# Net spin moment per atom and density of states near the Fermi level across a set of films that contain titanium

I ran LDA calculations in SIESTA 5.4.2 for 12 films that contain titanium, and the table gives the resulting net spin moment per atom and density of states near the Fermi level. All structures had been relaxed with PBEsol first, and the calculations here were done on those.

```
crystal            crystal structure                     film  net moment per atom (μB)  DOS within 0.2 eV of the Fermi level (states/eV per atom)
TiCrN2(110)                   P4/mmm                    8.3 Å                     0.634                                                       0.56
TiMnGa2(110)                    Pmmm                    6.6 Å                     0.568                                                       0.85
TiAg3(111)                Cu3Au type                    9.4 Å                     0.478                                                       1.22
TiFe2Sn(110)                 Heusler                    6.3 Å                     0.462                                                       1.10
HfTiCrN3(110)                   I4mm                    8.6 Å                     0.434                                                       0.27
Ti2Co3Pt15(111)                    –  11 Å, Ti at the surface                     0.388                                                       1.48
Ti3CuAu2(110)                      –   7 Å, Cu at the surface                     0.290                                                       1.38
Ba2TiMnSe6(10-10)              P-3m1                   18.0 Å                     0.277                                                       0.33
Ti3Au2Pd(110)                      –   7 Å, Pd at the surface                     0.202                                                       1.37
TiVO4(010)                      Cmmm                    9.8 Å                     0.167                                                       0.37
Ti3Au2Pt(110)                      –   7 Å, Pt at the surface                     0.114                                                       1.34
TiTaAl3Co(010)                  Amm2                    3.8 Å                     0.000                                                       0.78
```

In terms of net spin moment per atom, TiCrN2(110) was at the top with 0.634 μB and TiTaAl3Co(010) at the bottom with 0.000 μB. Across these crystals, knowing the density of states near the Fermi level told little about the net spin moment per atom. I split the table into the 3 crystals that contain gold and the remainder. The mean net spin moment per atom was 0.202 μB for the first group and 0.379 μB for the second.